## Table of distance to the site's neighbours and change in volume per atom for lanthanum-doped crystals

Using PBE in the unnamed code, we calculate the distance to the site's neighbours and change in volume per atom for each of 14 lanthanum-doped crystals. The table shows the values.

```
crystal     crystal structure                      defect  mean distance to neighbours (Å)  change in volume (%)
SrCa5                    C2/m  La-doped, cell of 36 atoms                            3.898                 -1.00
Lu8Te                   P-62m  La-doped, cell of 27 atoms                            3.556                  0.98
YAl2              cubic Laves  La-doped, cell of 24 atoms                            3.344                  1.38
Ba3P4                    Fdd2  La-doped, cell of 28 atoms                            3.166                 -2.14
Ba2SrZr3O9             P4/mmm  La-doped, cell of 30 atoms                            2.931                 -0.06
Ba2CaMoO6                I4/m  La-doped, cell of 30 atoms                            2.930                 -1.00
Ba2NbRuO6               Fm-3m  La-doped, cell of 40 atoms                            2.792                 -0.45
Sr2NiTeO6                I4/m  La-doped, cell of 50 atoms                            2.620                  0.66
HfB2                   P6/mmm  La-doped, cell of 54 atoms                            2.617                  2.41
SrCu2O3                  Pmmn  La-doped, cell of 48 atoms                            2.576                 -0.13
Y2O3                    P-3m1  La-doped, cell of 45 atoms                            2.487                  1.21
CaClF                P6_3/mmc  La-doped, cell of 24 atoms                            2.421                  2.26
BaZrO3                 I4/mcm  La-doped, cell of 30 atoms                            2.351                  4.08
Mg2Zn3O5                 R-3m  La-doped, cell of 40 atoms                            2.329                  6.63
```

Crystals with a larger distance to the site's neighbours mostly have a smaller change in volume per atom. La-doped YAl2 and La-doped SrCu2O3 go against this tendency: La-doped YAl2 has the larger distance to the site's neighbours (3.344 Å against 2.576 Å), yet its change in volume per atom is larger, 1.38 % against -0.13 %. La-doped Mg2Zn3O5 gives the smallest distance to the site's neighbours we find in this table, 2.329 Å, while La-doped SrCa5 gives the largest distance to the site's neighbours, 3.898 Å.